Listed are 12 crystals that contain oxygen with their band gaps, as calculated with r2SCAN in the unnamed code. The mean atomic mass is not a calculated result but follows from the formula.

```
crystal    structure  mean atomic mass (u)  band gap (eV)
Ag3O           P-31m                    85            0.0
IrO2          rutile                    75            0.0
Rh2O3           R-3c                    51            1.0
SnO2            Pa-3                    50            1.6
Nb2O5           C2/m                    38            2.8
KLaMgWO6       F-43m                    48            3.1
CaMoO4        I4_1/a                    33            3.8
Na2CO3      P6_3/mmc                    18            4.0
ZrO2            Pbca                    41            4.3
RbAlMo2O8      P-3m1                    36            4.4
ScOF          P4/nmm                    27            4.9
SiO2        I4_1/amd                    20            7.2
```

A higher mean atomic mass generally goes with a smaller band gap in this set. Against this tendency, ZrO2 has a higher mean atomic mass than CaMoO4 (41 u against 33 u) and still a larger band gap (4.3 eV against 3.8 eV).